Table of crystals of space group R-3c that contain oxygen with band gaps

Here are 9 crystals of space group R-3c that contain oxygen with their band gaps. These values come from revPBE calculations run in GPAW. The crystal structures were relaxed beforehand with r2SCAN, not with the method used for these values. The mean atomic mass column needs no calculation at all, since the formula fixes it.

```json
[
  {"crystal": "CaCO3", "mean atomic mass (u)": 20.02, "band gap (eV)": 5.2},
  {"crystal": "MgCO3", "mean atomic mass (u)": 16.86, "band gap (eV)": 5.2},
  {"crystal": "NaNO3", "mean atomic mass (u)": 17.00, "band gap (eV)": 3.2},
  {"crystal": "CaGeO3", "mean atomic mass (u)": 32.14, "band gap (eV)": 3.1},
  {"crystal": "MnCO3", "mean atomic mass (u)": 22.99, "band gap (eV)": 2.4},
  {"crystal": "Bi2O3", "mean atomic mass (u)": 93.19, "band gap (eV)": 2.2},
  {"crystal": "Cr2O3", "mean atomic mass (u)": 30.40, "band gap (eV)": 1.7},
  {"crystal": "In2O3", "mean atomic mass (u)": 55.53, "band gap (eV)": 1.3},
  {"crystal": "Ti2O3", "mean atomic mass (u)": 28.75, "band gap (eV)": 0.0}
]
```

The mean band gap is 4.3 eV for the 3 crystals that contain carbon and 1.9 eV for all the others. There is a general tendency for the mean atomic mass to be lower when the band gap is larger, but it is a tendency, not a strict rule. For Bi2O3 and Ti2O3, the band gap is 2.2 eV and 0.0 eV, and the mean atomic mass is 93.19 u and 28.75 u. Here the crystal with the larger band gap has the higher mean atomic mass, against the tendency.